# Table of ionisation energy, electron affinity and minimum direct gap for films with (110) faces that contain carbon

For 7 films with (110) faces that contain carbon, we calculated the ionisation energy, electron affinity and minimum direct gap with HSE06@PBE, using GPAW 26.7.0, and gathered the results in the table. For the geometry, an earlier relaxation with PBE was used.

| crystal | crystal structure | film | ionisation energy (eV) | electron affinity (eV) | minimum direct gap (eV) |
|---|---|---|---|---|---|
| NaC(110) | I4_1/acd | 4.8 Å | 5.567 | 0.789 | 4.799 |
| SiC(110) | zinc blende | 4.7 Å, H-capped | 5.868 | 2.136 | 3.861 |
| GeSiC2(110) | I-42d | 11.1 Å, H-capped | 5.366 | 2.419 | 2.972 |
| SnC(110) | zinc blende | 7.2 Å, H-capped | 5.046 | 2.183 | 2.864 |
| Si3GeC2(110) | C222_1 | 9.1 Å | 4.930 | 3.920 | 1.363 |
| SiSnC2(110) | I-42d | 10.1 Å | 5.607 | 4.386 | 1.361 |
| HfC(110) | zinc blende | 7.1 Å | 3.731 | 2.698 | 1.056 |

No crystal in the table exceeds the minimum direct gap of NaC(110), at 4.799 eV, and none falls below that of HfC(110), at 1.056 eV. A larger minimum direct gap mostly comes with a smaller electron affinity. Not every crystal fits. GeSiC2(110) has a minimum direct gap of 2.972 eV and SnC(110) one of 2.864 eV, so the minimum direct gap of GeSiC2(110) is larger. Yet the electron affinity of GeSiC2(110) is larger: 2.419 eV against 2.183 eV.